## Table of maximum atomic spin moments for crystals that contain oxygen

What follows is a table of maximum atomic spin moments for 17 crystals that contain oxygen, computed with GPAW 26.7.0 at the PBE level. The geometries come from an earlier relaxation with PBEsol and were kept as they were for the present calculations. Unlike the other columns, the mean atomic mass is not calculated in these runs. It is derived from the formula alone.

```
crystal,structure,mean atomic mass (u),max. spin moment of an atom (μB)
TiNi4GeO8,F-43m,34.52,1.6
MnTeO,I-4m2,66.18,2.8
Ti3InO6,R3,35.44,0.7
TiAlGa2O6,R3,31.03,0.8
Co3O4,Fd-3m,34.40,2.3
BaSrZrRuO6,F-43m,51.32,1.4
TiRuO4,P2_1/c,35.49,0.4
BiFeO3,R3m,62.56,2.7
MnSnO3,R3c,44.33,4.2
Fe3PO7,R3m,28.23,4.0
Ti2MnNiO6,R3,30.54,4.2
Ti3GaO6,R3,30.93,0.3
Hf2TiMoO8,P-42m,52.40,1.5
Sr3LiRuO6,R-3c,42.44,1.9
HfTiTa2O8,I4/mmm,59.69,0.8
Fe2CoO4,spinel,33.52,2.2
HfVO4,P2_1/c,48.90,1.0
```

In this table, the mean atomic mass and the maximum atomic spin moment show no clear relation to each other.